**Results for crystals of four elements: mean nearest-neighbour distance, maximum zone-centre phonon frequency without LO shift and elastic constant C12**

Each row gives mean nearest-neighbour distance, maximum zone-centre phonon frequency without LO shift and elastic constant C12 for one of 8 crystals of four elements. The values come from PET-OMat-S calculations in UPET.

```
crystal,structure,mean nearest-neighbour distance (Å),"max. phonon at Γ, no LO shift (cm⁻¹)",C12 (GPa)
Li2IrWO6,R-3,1.9593,824.76,68
NbGaCu4O8,I-4m2,1.9012,792.05,99
HfNbW2C3,R3m,2.1731,677.86,162
La2AlNiO6,R-3,2.0260,621.53,148
Ba3NiP2O,P4/mmm,2.5260,463.89,22
K2InCoF6,Fm-3m,2.2809,412.87,31
Cs3NbAl2Ge3,P-62m,3.0324,301.88,36
MgCdHgSe3,P3m1,2.6492,271.97,34
```

Crystals with a larger mean nearest-neighbour distance mostly have a lower maximum zone-centre phonon frequency without LO shift. Compare Li2IrWO6 with NbGaCu4O8. The mean nearest-neighbour distance is 1.9593 Å for Li2IrWO6 and 1.9012 Å for NbGaCu4O8. The maximum zone-centre phonon frequency without LO shift is 824.76 cm⁻¹ for Li2IrWO6 and 792.05 cm⁻¹ for NbGaCu4O8, so Li2IrWO6 has the higher maximum zone-centre phonon frequency without LO shift despite its larger mean nearest-neighbour distance.

Averaged over the 4 crystals that contain oxygen, the maximum zone-centre phonon frequency without LO shift is 675.56 cm⁻¹. Over the remaining crystals it is 416.14 cm⁻¹. The highest maximum zone-centre phonon frequency without LO shift is found for Li2IrWO6, with 824.76 cm⁻¹. The lowest is found for MgCdHgSe3, with 271.97 cm⁻¹.